Below are the mean nearest-neighbour distance and formation energy of 9 crystals that contain gallium, obtained from PET-MAD-S 1.6 calculations in UPET.

| crystal | structure | mean nearest-neighbour distance (Å) | formation energy (eV/atom) |
|---|---|---|---|
| Ga2Sb3AsP4 | R3m | 2.48 | 0.0268 |
| Mg3GaP | Pm-3m | 2.62 | -0.0576 |
| GaInSb2 | R3m | 2.70 | -0.2139 |
| AlGa3In2Sb6 | Pmm2 | 2.69 | -0.2258 |
| Al4Ga2Sb5As | Cm | 2.60 | -0.2838 |
| GaIn3AsP3 | Pmm2 | 2.48 | -0.3879 |
| Ga5InAs6 | P3m1 | 2.47 | -0.4168 |
| Ga2InP3 | Cmc2_1 | 2.39 | -0.4452 |
| AlGa2InP4 | R3m | 2.38 | -0.5115 |

At the top of the formation energy scale stands Ga2Sb3AsP4 with 0.0268 eV/atom, at the bottom AlGa2InP4 with -0.5115 eV/atom. Crystals with a larger mean nearest-neighbour distance tend to have a higher formation energy as well. The trend does not hold for AlGa3In2Sb6 relative to Ga2Sb3AsP4. The mean nearest-neighbour distance is larger for AlGa3In2Sb6 (2.69 Å) than for Ga2Sb3AsP4 (2.48 Å), while the formation energy is lower for AlGa3In2Sb6 (-0.2258 eV/atom) than for Ga2Sb3AsP4 (0.0268 eV/atom). Averaged over the 6 crystals that contain indium, the formation energy is -0.3669 eV/atom, against -0.1049 eV/atom for the rest.